Crystals of three elements: volume per atom and net spin moment per atom

The following table gathers 9 crystals of three elements, together with their volume per atom and net spin moment per atom as calculated at the PBE level in VASP.

| crystal | volume per atom (Å³) | net moment per atom (μB) |
|---|---|---|
| Fe6As2P (Imm2) | 11.9 | 1.046 |
| Fe2Mo3C (P4_132) | 12.7 | 0.672 |
| ScAlFe (Amm2) | 16.0 | 0.474 |
| Lu4Fe3B6 (C2/m) | 13.0 | 0.000 |
| YNi4Si2 (P4_2/mnm) | 13.4 | 0.000 |
| HfVCr4 (P-3m1) | 13.7 | 0.000 |
| TaCoAs (Pnma) | 14.0 | 0.000 |
| V3Fe2Si3 (Cmcm) | 12.7 | 0.000 |
| LiMnO2 (Pmmn) | 9.4 | 0.000 |

If you compare the volume per atom with the net spin moment per atom, you will not find a consistent pattern in this table. As for the volume per atom, the two ends of the range are marked by ScAlFe with 16.0 Å³ and by LiMnO2 with 9.4 Å³.